### Calculated minimum optical phonon frequency, Young's modulus and elastic constant C12 for crystals of three elements

Using the unnamed code with PBEsol, we computed the minimum optical phonon frequency, Young's modulus and elastic constant C12 of 13 crystals of three elements. The table summarizes the results.

| crystal | structure | min. optical phonon at Γ (cm⁻¹) | Young's modulus (GPa) | C12 (GPa) |
|---|---|---|---|---|
| VRuSi | half-Heusler | 205.8 | 106 | 179.1 |
| AlNi2Mo | Heusler | 142.7 | 134 | 209.1 |
| Ta2MoN3 | P-6 | 142.1 | 367 | 259.3 |
| NbRhIr2 | P4/mmm | 140.4 | 503 | 210.9 |
| NbAl2W5 | P-4m2 | 123.0 | 357 | 124.0 |
| ZrNb3N4 | P-6m2 | 120.2 | 492 | 195.2 |
| Co2NiSn | P4/mmm | 110.9 | 221 | 163.3 |
| ThSO | P4/nmm | 94.6 | 182 | 94.7 |
| Ti3Al2W3 | R32 | 70.5 | 185 | 133.7 |
| NbAuN2 | R-3m | 64.5 | 191 | 102.3 |
| NbInS4 | I-4 | 63.2 | 23 | 2.6 |
| MgSn2Sb2 | R-3m | 59.0 | 62 | 30.0 |
| Ta4WMo5 | P4/mmm | 49.3 | 278 | 161.0 |

In this set, the minimum optical phonon frequency is highest for VRuSi (205.8 cm⁻¹) and lowest for Ta4WMo5 (49.3 cm⁻¹). Looking across the table, minimum optical phonon frequency and elastic constant C12 mostly move together, a higher minimum optical phonon frequency usually meaning a higher elastic constant C12.

Despite a minimum optical phonon frequency of 94.6 cm⁻¹, higher than the 49.3 cm⁻¹ of Ta4WMo5, ThSO has an elastic constant C12 of 94.7 GPa, which is lower than the 161.0 GPa of Ta4WMo5. Here too the tendency fails, for VRuSi and NbRhIr2. VRuSi has the higher minimum optical phonon frequency (205.8 cm⁻¹ against 140.4 cm⁻¹), and still its elastic constant C12 is lower (179.1 GPa against 210.9 GPa for NbRhIr2).